# Table of distance to the site's neighbours, density of states near the Fermi level and change in volume per atom for point defects in crystals that contain yttrium

The table lists the distance to the site's neighbours, density of states near the Fermi level and change in volume per atom of 10 point defects in crystals that contain yttrium, calculated with PBEsol in the unnamed plane-wave code.

| crystal | crystal structure | defect | mean distance to neighbours (Å) | DOS within 0.4 eV of the Fermi level (states/eV per atom) | change in volume (%) |
|---|---|---|---|---|---|
| GdY5 | Amm2 | 16.7% Sc | 3.49 | 1.72 | -0.6 |
| YMgCu | P-62m | 5.56% Lu | 3.12 | 0.85 | -0.3 |
| YMgAg | P-62m | Sr-doped, cell of 27 atoms | 3.33 | 0.83 | 1.7 |
| Y8C3N | R-3m | 12.5% Hf | 2.19 | 0.83 | -4.2 |
| YNi | Pnma | La-doped, cell of 32 atoms | 2.90 | 0.74 | 0.6 |
| Y2Sc2Si3 | P-6m2 | P-doped, cell of 28 atoms | 2.90 | 0.58 | 1.0 |
| Y3Pt4 | R-3 | Ag-doped, cell of 28 atoms | 2.90 | 0.47 | 0.5 |
| YSc4N5 | I4/mmm | Cd-doped, cell of 50 atoms | 2.37 | 0.12 | -0.5 |
| Y2CS | R-3m | N-doped, cell of 28 atoms | 2.50 | 0.11 | -1.0 |
| YNbN2 | P6_3/mmc | Ta-doped, cell of 32 atoms | 2.21 | 0.04 | -0.1 |

The distance to the site's neighbours ranges from 2.19 Å for Y8C3N with 12.5% Hf to 3.49 Å for GdY5 with 16.7% Sc. As a rule, the density of states near the Fermi level is higher where the distance to the site's neighbours is larger. Ag-doped Y3Pt4 and Y8C3N with 12.5% Hf run against the tendency. Ag-doped Y3Pt4 has the larger distance to the site's neighbours, 2.90 Å against 2.19 Å, yet the lower density of states near the Fermi level, 0.47 states/eV per atom against 0.83 states/eV per atom. Similar distance to the site's neighbours does not imply similar density of states near the Fermi level: Y8C3N with 12.5% Hf and Ta-doped YNbN2 have 2.19 Å and 2.21 Å but 0.83 states/eV per atom and 0.04 states/eV per atom.